# Table of point defects in crystals that contain hafnium with their distance to the site's neighbours and change in volume per atom

For 10 point defects in crystals that contain hafnium, the table gives distance to the site's neighbours and change in volume per atom. Everything in it was computed with PET-OMAD-S in UPET.

| crystal | crystal structure | defect | mean distance to neighbours (Å) | change in volume (%) |
|---|---|---|---|---|
| HfO2 | P4_2/nmc | 25% Si, +3% biaxial strain in the (001) plane | 1.6945 | -2.123 |
| ZrHfTa2Si4 | Pmm2 | 12.5% Nb, +2% biaxial strain in the (001) plane | 2.8697 | 0.026 |
| Hf2Ti3N5 | C2/m | 16.7% Zr | 2.2207 | 0.203 |
| HfTiSi4 | Amm2 | 5% Al | 2.6640 | 0.512 |
| Hf2Al3Au | R-3m | 25% Zr | 3.1176 | 0.513 |
| HfFe2MoSb2 | R3m | Y-doped, cell of 24 atoms | 2.8766 | 1.540 |
| ZrHfGa3Au | R3m | Sn-doped, cell of 24 atoms | 2.7464 | 1.904 |
| Zr2Hf2CN3 | P3m1 | Bi-doped, cell of 32 atoms | 2.4344 | 2.259 |
| Hf3CN2 | P-3m1 | 25% B | 2.3533 | 3.315 |
| HfTi2CN2 | Immm | 25% Bi, −0.8% biaxial strain in the (100) plane | 2.3570 | 6.985 |

The largest change in volume per atom here belongs to HfTi2CN2 with 25% Bi, at 6.985 %. The smallest change in volume per atom belongs to HfO2 with 25% Si, at -2.123 %. I don't see any clear relation between the distance to the site's neighbours and the change in volume per atom in this table. Split the table by whether the crystals contain carbon: the 3 that do average 4.186 % in change in volume per atom, the others 0.368 %. Hf3CN2 with 25% B and HfTi2CN2 with 25% Bi are practically tied on distance to the site's neighbours (2.3533 Å vs. 2.3570 Å), while the change in volume per atom differs clearly (3.315 % vs. 6.985 %).